Densities of states near the Fermi level of crystals that contain arsenic

The densities of states near the Fermi level below are computed values. We got them with PW91 in FLEUR, for 8 crystals that contain arsenic. We didn't relax the structures in this step. They'd been relaxed with r2SCAN before. Don't count the mean atomic mass as a result. It comes from the formula alone.

```json
[
  {"crystal": "GaPt6As", "structure": "P4/mmm", "mean atomic mass (u)": 164, "DOS within 0.2 eV of the Fermi level (states/eV per atom)": 0.70},
  {"crystal": "Ta3As5", "structure": "P4/mmm", "mean atomic mass (u)": 115, "DOS within 0.2 eV of the Fermi level (states/eV per atom)": 0.72},
  {"crystal": "LaRh2As2", "structure": "P4/nmm", "mean atomic mass (u)": 99, "DOS within 0.2 eV of the Fermi level (states/eV per atom)": 0.68},
  {"crystal": "AgAsSe2", "structure": "R-3m", "mean atomic mass (u)": 85, "DOS within 0.2 eV of the Fermi level (states/eV per atom)": 0.11},
  {"crystal": "Nb2GeAs", "structure": "P6_3/mmc", "mean atomic mass (u)": 83, "DOS within 0.2 eV of the Fermi level (states/eV per atom)": 0.56},
  {"crystal": "Al4Sb3As", "structure": "Cmmm", "mean atomic mass (u)": 69, "DOS within 0.2 eV of the Fermi level (states/eV per atom)": 0.46},
  {"crystal": "Nb2AsC", "structure": "P6_3/mmc", "mean atomic mass (u)": 68, "DOS within 0.2 eV of the Fermi level (states/eV per atom)": 0.36},
  {"crystal": "AlGaAsN", "structure": "Pmm2", "mean atomic mass (u)": 46, "DOS within 0.2 eV of the Fermi level (states/eV per atom)": 0.12}
]
```

Put the mean atomic mass next to the density of states near the Fermi level. Mostly, when one goes up, so does the other. But look at AgAsSe2 and Al4Sb3As. AgAsSe2 has the higher mean atomic mass, 85 u against 69 u. Yet its density of states near the Fermi level is lower: 0.11 states/eV per atom against 0.46 states/eV per atom. Which crystal has the highest density of states near the Fermi level? That's Ta3As5, at 0.72 states/eV per atom. The lowest belongs to AgAsSe2, at 0.11 states/eV per atom.